**The ionisation energy and minimum direct gap of films that contain selenium, calculated**

Calculated values of ionisation energy and minimum direct gap follow for 7 films that contain selenium. Method: PBE. Program: CP2K. Before these calculations, each structure was relaxed using LDA.

\begin{tabular}{lrrrr}
\hline
crystal & crystal structure & film & ionisation energy (eV) & minimum direct gap (eV) \\
\hline
LiSbSe2(010) & Cm & 5.6 Å & 4.795 & 0.23 \\
Sc2SeS2(100) & I-4m2 & 7.5 Å & 5.747 & 0.44 \\
TlSe(101) & I4/mcm & 10.3 Å & 4.927 & 0.75 \\
GaCuSe2(110) & I-42d & 3.9 Å & 5.501 & 1.93 \\
Cd3Te2Se(11-20) & P3m1 & 4.5 Å & 5.361 & 2.21 \\
K2Se(111) & antifluorite & 17.2 Å & 3.359 & 2.27 \\
Mg2SeS(11-20) & R3m & 10.1 Å & 6.381 & 2.94 \\
\hline
\end{tabular}

The lowest ionisation energy is that of K2Se(111), 3.359 eV. The highest is that of Mg2SeS(11-20), 6.381 eV. There is no clear relation between the minimum direct gap and the ionisation energy in this table.